**Results for crystals of four elements: density, maximum atomic spin moment and volume per atom**

The table below holds the density, maximum atomic spin moment and volume per atom of 8 crystals of four elements, obtained from r2SCAN calculations performed in the unnamed code. The mean atomic mass is not a calculated result but follows from the chemical formula.

| crystal | density (g/cm³) | mean atomic mass (u) | max. spin moment of an atom (μB) | volume per atom (Å³) |
|---|---|---|---|---|
| Sr4MnCuO6 (C2/m) | 5.3 | 47.08 | 2.92 | 14.6 |
| Ba3ZrRu2O9 (P-3m1) | 7.0 | 56.62 | 1.11 | 13.5 |
| HfTiMo2O8 (P2/m) | 6.6 | 45.52 | 1.05 | 11.5 |
| Li2MgMn3O8 (R-3m) | 4.0 | 23.64 | 2.54 | 9.8 |
| InCoAgSe3 (Cm) | 5.6 | 86.42 | 2.43 | 25.7 |
| Sr2NbFeO6 (P4/mmm) | 5.5 | 42.00 | 3.80 | 12.6 |
| Li2CuW2O8 (P-1) | 6.9 | 44.08 | 0.69 | 10.7 |
| ZrHfCrN3 (P3m1) | 9.3 | 60.62 | 2.24 | 10.8 |

A larger maximum atomic spin moment mostly goes with a lower density. Compared with Li2MgMn3O8, Sr2NbFeO6 has a larger maximum atomic spin moment, 3.80 μB against 2.54 μB, and nevertheless a higher density, 5.5 g/cm³ against 4.0 g/cm³. Sr2NbFeO6 has the largest maximum atomic spin moment in the table at 3.80 μB, while Li2CuW2O8 has the smallest at 0.69 μB.